Calculated band gap and effective hole mass of crystals that contain oxygen

The values below are band gap and effective hole mass of 16 crystals that contain oxygen, computed with SCAN as implemented in VASP 6.6.1. A prior relaxation with r2SCAN provided the crystal structures for these calculations. The mean atomic mass requires no calculation beyond the formula itself. It is not clear from calculations of this kind whether all of these crystals can be made. Some are known only on paper.

```
crystal     structure  band gap (eV)  mean atomic mass (u)  hole mass (mₑ)
LaAlO3           P3m1          1.853                  42.8            8.40
GeSn3O8          P312          2.756                  46.4            4.29
TiO2             C2/m          3.141                  26.6            3.76
Lu2Si2O7         C2/m          5.164                  47.1            2.67
MgSO4            Cmcm          6.554                  20.1            2.12
TiSi2GeO8        P3m1          4.869                  25.4            1.89
Ta3NbO10         Pmm2          2.186                  56.8            1.83
KHf2BiO6         Amm2          3.887                  70.1            1.77
HfSiSn2O8        C2/m          3.072                  47.7            1.69
BaLi2Ta2O7     I4/mmm          2.612                  52.1            1.47
CaHf2PbO6       I-42m          3.758                  70.0            1.36
Ge3Sn9O16        C222          1.743                  55.1            1.30
SiGeO4         P2_1/c          3.802                  27.5            1.29
ScAlO3            R3c          5.232                  24.0            1.11
HfSn3O8          Cmmm          1.486                  55.2            0.99
ZrTiGe2O6        Amm2          2.735                  38.0            0.78
```

The data give no sign of a clear connection between effective hole mass and mean atomic mass. Almost the same effective hole mass (1.30 mₑ for Ge3Sn9O16, 1.29 mₑ for SiGeO4) goes with a clearly different mean atomic mass (55.1 u against 27.5 u).